## Crystals of space group Cm that contain nitrogen: calculated effective electron mass, formation energy and minimum direct gap

The table below lists the effective electron mass, formation energy and minimum direct gap of 12 crystals of space group Cm that contain nitrogen, calculated with PBEsol in SIESTA. No calculation is behind the mean atomic mass. It is fixed by the formula.

```
crystal     electron mass (mₑ)  formation energy (eV/atom)  minimum direct gap (eV)  mean atomic mass (u)
Al2GaIn3N6                0.12                     -0.6394                      0.8                  46.0
SiGe3Sn2N8                0.15                     -0.2592                      0.8                  42.5
YSc3InN5                  0.37                     -1.7745                      1.3                  40.9
SiGeSnN4                  0.28                     -0.3676                      1.1                  39.4
AlGa2N3                   0.22                     -1.0421                      2.6                  34.7
Al3Ga3P2N4                0.21                     -0.8476                      2.5                  34.0
Sc2InBN4                  0.19                     -1.0923                      1.0                  33.9
Sc2AlN3                   0.55                     -1.8792                      2.2                  26.5
Sc4Al3N7                  0.34                     -1.9367                      1.2                  25.6
Al6PN5                    0.27                     -1.2954                      0.6                  21.9
ScAl3B2N6                 1.91                     -1.2220                      1.6                  19.3
AlB3PN3                   0.73                     -0.8335                      0.9                  16.6
```

Of all entries, ScAl3B2N6 has the largest effective electron mass at 1.91 mₑ, while Al2GaIn3N6 has the smallest at 0.12 mₑ. Where effective electron mass is larger, mean atomic mass is usually lower. One exception: YSc3InN5 has the larger effective electron mass (0.37 mₑ against 0.19 mₑ for Sc2InBN4), yet its mean atomic mass (40.9 u) is higher than that of Sc2InBN4 (33.9 u). Likewise, SiGeSnN4 shows a larger effective electron mass than Al3Ga3P2N4 (0.28 mₑ vs. 0.21 mₑ), while its mean atomic mass is higher (39.4 u vs. 34.0 u). For the 3 entries that contain boron, the mean effective electron mass comes to 0.94 mₑ. For the rest it is 0.28 mₑ. Whether every crystal listed here can actually be made is not something these calculations establish. Some of them exist only on paper.